I have now computed change in volume per atom and maximum gap near the Fermi level for 8 point defects in crystals that contain cadmium with PBE+D3, running SIESTA 5.4.2, and the results are collected in the following table.

\begin{tabular}{lrrrr}
\hline
crystal & crystal structure & defect & change in volume (\%) & max. gap near the Fermi level (eV) \\
\hline
Zn2CdO3 & P3m1 & Ga-doped, cell of 36 atoms & -1.66 & 0.212 \\
Cd5Te3Se2 & I-4m2 & 10\% Sb & 1.72 & 0.236 \\
Cd4Se3S & Cm & 16.7\% As & -0.37 & 0.585 \\
Cd3Te2Se & I-4m2 & 20\% Cl & 0.90 & 0.632 \\
ZnCd2SeS2 & Imm2 & 25\% In & 3.60 & 0.679 \\
Cd4SeS3 & P-43m & P-doped, cell of 32 atoms & -0.05 & 0.924 \\
Zn2CdS3 & I-4m2 & In-doped, cell of 30 atoms & 1.67 & 1.544 \\
CsCdF3 & cubic perovskite & Cu-doped, cell of 40 atoms & -1.89 & 2.297 \\
\hline
\end{tabular}

Knowing the maximum gap near the Fermi level of a crystal here tells me little about its change in volume per atom. ZnCd2SeS2 with 25% In comes out with the largest change in volume per atom in the table, 3.60 %, while the smallest change in volume per atom, −1.89 %, belongs to Cu-doped CsCdF3. Averaged over the 5 crystals that contain selenium, the change in volume per atom is 1.16 %. For the rest it is −0.63 %.